Using PBEsol as implemented in the unnamed plane-wave code, we computed the minimum optical phonon frequency, mean nearest-neighbour distance and maximum zone-centre phonon frequency without LO shift of 6 crystals of space group P-3m1, and the table shows them side by side.

| crystal | min. optical phonon at Γ (cm⁻¹) | mean nearest-neighbour distance (Å) | max. phonon at Γ, no LO shift (cm⁻¹) |
|---|---|---|---|
| TiCrSb2 | 146.41 | 2.71 | 251.84 |
| MnFe2Ni9 | 132.93 | 2.46 | 301.81 |
| KTiS2 | 112.01 | 2.62 | 394.36 |
| BaSr2Zr3O9 | −138.62 | 2.23 | 814.48 |
| Hf2SiN4 | 107.18 | 1.88 | 1232.11 |
| K2PdC2 | 52.66 | 2.10 | 1830.13 |

As a rule, though not without exceptions, the maximum zone-centre phonon frequency without LO shift is lower where the mean nearest-neighbour distance is larger. The rule does not hold for every pair. KTiS2 has a larger mean nearest-neighbour distance than MnFe2Ni9 (2.62 Å against 2.46 Å), yet a higher maximum zone-centre phonon frequency without LO shift (394.36 cm⁻¹ against 301.81 cm⁻¹). Of all the crystals listed, K2PdC2 has the highest maximum zone-centre phonon frequency without LO shift (1830.13 cm⁻¹) and TiCrSb2 the lowest maximum zone-centre phonon frequency without LO shift (251.84 cm⁻¹). Where the table lists a frequency below zero, the frequency is in fact imaginary. The structure in this form is therefore not stable.